Crystals of space group P31m that contain carbon: calculated density, lattice parameter a and band gap

The values in the table below are the density, lattice parameter a and band gap of 10 crystals of space group P31m that contain carbon, calculated with PBE using GPAW 26.7.0. Unlike the other columns, the mean atomic mass was not calculated but simply taken from the formula.

| crystal | density (g/cm³) | a (Å) | band gap (eV) | mean atomic mass (u) |
|---|---|---|---|---|
| Si5C | 2.54 | 6.1963 | 0.00 | 25 |
| Si2GePb3C6 | 7.76 | 5.9541 | 0.56 | 69 |
| Si3GePb2C6 | 6.71 | 5.7710 | 1.23 | 54 |
| Si3Ge2PbC6 | 5.73 | 5.6354 | 1.72 | 42 |
| Si6GeC5 | 3.47 | 5.5967 | 1.50 | 25 |
| TaSi5C6 | 4.88 | 5.5270 | 0.00 | 33 |
| Si5SnC6 | 4.03 | 5.5002 | 2.46 | 28 |
| HfTa2Si9C12 | 5.58 | 5.4856 | 0.00 | 39 |
| TiSi5C6 | 3.28 | 5.4737 | 1.73 | 22 |
| Si5GeC6 | 3.64 | 5.4105 | 2.38 | 24 |

The density and the mean atomic mass broadly go together here, so that a higher density usually comes with a higher mean atomic mass. Si5GeC6 and Si5C go against the trend. With a density of 3.64 g/cm³, Si5GeC6 lies above Si5C at 2.54 g/cm³, while its mean atomic mass is lower, at 24 u against 25 u. Si5C is the less dense of the two even though its atoms are heavier, because they take up more room, 16.61 Å³ per atom against 10.84 Å³ for Si5GeC6. Since density is the mean atomic mass divided by the volume per atom, this accounts for it entirely. As is usual for PBE, the volumes are likely slightly too large and the densities therefore slightly too low.